Computed volume per atom and density, crystals that contain thallium

The table gives volume per atom and density for 10 crystals that contain thallium, calculated with MACE-MPA-0 in MACE 0.3.16. Mean atomic mass is not a calculated result. It follows from the formula.

| crystal | structure | volume per atom (Å³) | mean atomic mass (u) | density (g/cm³) |
|---|---|---|---|---|
| CaTl3 | Cu3Au type | 29.049 | 163 | 9.335 |
| Tl2CdSnTe4 | I-42m | 35.221 | 144 | 6.779 |
| La2Tl2Sb2O | Imm2 | 29.002 | 135 | 7.738 |
| GaTlTe2 | I4/mcm | 32.606 | 132 | 6.739 |
| Tl3AsSe3 | R3m | 31.749 | 132 | 6.911 |
| TaTl3Se2S2 | Fmm2 | 30.681 | 127 | 6.875 |
| GaTlTeSe | Amm2 | 30.552 | 120 | 6.531 |
| InTlBrCl | P4mm | 32.682 | 109 | 5.520 |
| NaLi2TlTe3 | P4/mmm | 33.486 | 89 | 4.421 |
| AlTlP2 | R3m | 23.952 | 73 | 5.084 |

Crystals with a higher mean atomic mass mostly have a higher density as well. Not every pair follows the tendency. Tl2CdSnTe4 has a higher mean atomic mass than Tl3AsSe3 (144 u and 132 u), but its density is lower (6.779 g/cm³ and 6.911 g/cm³). To get the density, divide the mean atomic mass by the volume per atom. If these are in u and Å³, a factor of 1.6605 converts the result to g/cm³. CaTl3 has the highest density in the table, at 9.335 g/cm³, and NaLi2TlTe3 the lowest, at 4.421 g/cm³. These calculations say nothing about whether each crystal can be made. Some have only ever existed on paper.